Here we have 11 crystals of space group Fm-3m, and for each one the table lists the density, volume per atom and band gap, all calculated with revPBE in SIESTA 5.4.2.

```
crystal    density (g/cm³)  volume per atom (Å³)  band gap (eV)
Ba2TiSnO6             6.28                 14.21            2.3
Li3Au                 5.71                 15.83            0.0
WMoO6                 5.52                 14.13            0.1
Sr2TiSnO6             5.44                 13.36            2.7
Li3Hg                 5.42                 16.95            0.0
LaH3                  5.35                 11.00            0.0
Na2YAuI6              4.18                 43.48            1.4
Na2YAuBr6             3.81                 35.40            1.9
Na2YAuF6              3.73                 19.85            1.1
Ba3Sr                 3.64                 57.02            0.0
Na2YAuCl6             2.96                 30.54            2.2
```

As for band gap and volume per atom, I can't see a clear link between them in these numbers. Look at this series, where one element moves down its group and nothing else changes: Na2YAuF6 1.1 eV, Na2YAuCl6 2.2 eV, Na2YAuBr6 1.9 eV, Na2YAuI6 1.4 eV. The band gap goes up at some steps and down at others.

These are calculations, so they do not show whether every crystal here can be made. A few exist only on paper.